Here are 15 nitrogen interstitials with their maximum shift of a host atom and defect formation energy, calculated with PBEsol using VASP 6.6.1.

| crystal | crystal structure | defect | max. shift of a host atom (Å) | defect formation energy (eV) |
|---|---|---|---|---|
| Hf | hcp | N interstitial, cell of 37 atoms | 0.02 | -4.349 |
| ScInN2 | P-6m2 | N interstitial, cell of 33 atoms | 0.18 | 2.380 |
| Sc2AlGaN4 | P3m1 | N interstitial, cell of 33 atoms | 0.24 | 2.499 |
| CsSi | Cmcm | N interstitial, cell of 37 atoms | 0.30 | -0.259 |
| YNiBi | half-Heusler | N interstitial, cell of 25 atoms | 0.31 | 1.369 |
| Ca6MnN5 | P6_3/mcm | N interstitial, cell of 25 atoms | 0.34 | -0.481 |
| LiC6 | P6/mmm | N interstitial, cell of 43 atoms | 0.60 | 4.739 |
| TaNbN2 | P-3m1 | N interstitial, cell of 37 atoms | 0.62 | 3.081 |
| AlN | wurtzite | N interstitial, cell of 37 atoms | 0.62 | 4.630 |
| TaNb2N3 | P-6m2 | N interstitial, cell of 25 atoms | 0.67 | 4.786 |
| Ga2PN | R3m | N interstitial, cell of 29 atoms | 0.69 | 2.022 |
| Si3Ge3N8 | R3 | N interstitial, cell of 29 atoms | 0.69 | 3.329 |
| ScGaIn4N6 | C2/m | N interstitial, cell of 25 atoms | 0.72 | 2.333 |
| LiHg | R-3m | N interstitial, cell of 33 atoms | 0.79 | 0.617 |
| MnSe | rock salt | N interstitial, cell of 29 atoms | 0.89 | 1.406 |

The maximum shift of a host atom and the defect formation energy don't seem to be related in any clear way here. The N interstitial in MnSe has the largest maximum shift of a host atom in the table, at 0.89 Å, and the N interstitial in Hf the smallest, at 0.02 Å. The defect energies are for neutral defects, with atoms exchanged with the pure elements.